## Calculated longitudinal speed of sound, linear thermal expansion coefficient at 300 K and bulk modulus of crystals that contain yttrium

We report here the longitudinal speed of sound, linear thermal expansion coefficient at 300 K and bulk modulus of 13 crystals that contain yttrium, each calculated with PET-OMAD-S in UPET.

| crystal | structure | longitudinal speed of sound (km/s) | linear thermal expansion at 300 K (×10⁻⁶/K) | bulk modulus (GPa) |
|---|---|---|---|---|
| Y2TlAg | Heusler | 3.46 | 16 | 64.2 |
| YHg | CsCl type | 3.24 | 16 | 67.1 |
| Y2AgAu | Heusler | 3.69 | 16 | 79.5 |
| YScNi2Bi2 | P-4m2 | 4.23 | 12 | 87.5 |
| Y4PS3 | Pm-3m | 5.62 | 12 | 91.2 |
| YP | rock salt | 6.13 | 11 | 93.3 |
| YScIn2N4 | R-3m | 6.53 | 9 | 175.9 |
| Y3ZrB8 | P6/mmm | 8.37 | 8 | 167.4 |
| Y4As3P | Pm-3m | 5.26 | 7 | 84.6 |
| YScB4 | Pmmm | 9.12 | 7 | 165.2 |
| LuYP2O8 | I-4m2 | 6.59 | 4 | 136.7 |
| YVO4 | I4_1/amd | 6.81 | 4 | 133.4 |
| LaYV2O8 | I-4m2 | 6.21 | 3 | 113.7 |

There is a clear tendency for the longitudinal speed of sound to be higher in crystals whose bulk modulus is higher. Exceptions do occur. YScIn2N4 has a higher bulk modulus than YScB4 (175.9 GPa against 165.2 GPa), yet its longitudinal speed of sound is lower (6.53 km/s against 9.12 km/s). The longitudinal speed of sound ranges from 3.24 km/s for YHg to 9.12 km/s for YScB4.

Some of these crystals exist only on paper, and calculations of this kind cannot tell whether all of them can be made.